The table gives the formation energy, mean nearest-neighbour distance, bulk modulus and band gap of 9 crystals that contain selenium, all of which I computed at the HSE06 level using the unnamed plane-wave code.

```
crystal        structure  formation energy (eV/atom)  mean nearest-neighbour distance (Å)  bulk modulus (GPa)  band gap (eV)
AlInSe2           P4/mmm                       -0.40                               2.8177                  63          0.000
AlIn3Se4           Pm-3m                       -0.43                               2.8816                  61          0.000
Ga2CuAgTe2Se2         C2                       -0.49                               2.5208                  52          1.185
Ga4Cu2P2Se3S          C2                       -0.60                               2.3581                  74          1.333
Ga2CuPSeS         C222_1                       -0.62                               2.3428                  77          1.463
Mg6Te5Se            C2/m                       -1.03                               2.8571                  52          1.177
LiGaSe2            I-42d                       -1.05                               2.4500                  39          3.161
Zr2TeSe             Amm2                       -1.20                               2.7782                 114          0.000
Ca2GaAgSe4         I-42m                       -1.23                               2.5683                  40          2.297
```

Crystals with a larger mean nearest-neighbour distance tend to have a smaller band gap. An exception: Mg6Te5Se has a larger mean nearest-neighbour distance than Zr2TeSe (2.8571 Å against 2.7782 Å), yet its band gap of 1.177 eV is larger than the 0.000 eV of Zr2TeSe. The mean band gap is 1.888 eV for the 5 crystals that contain gallium and 0.294 eV for those that do not.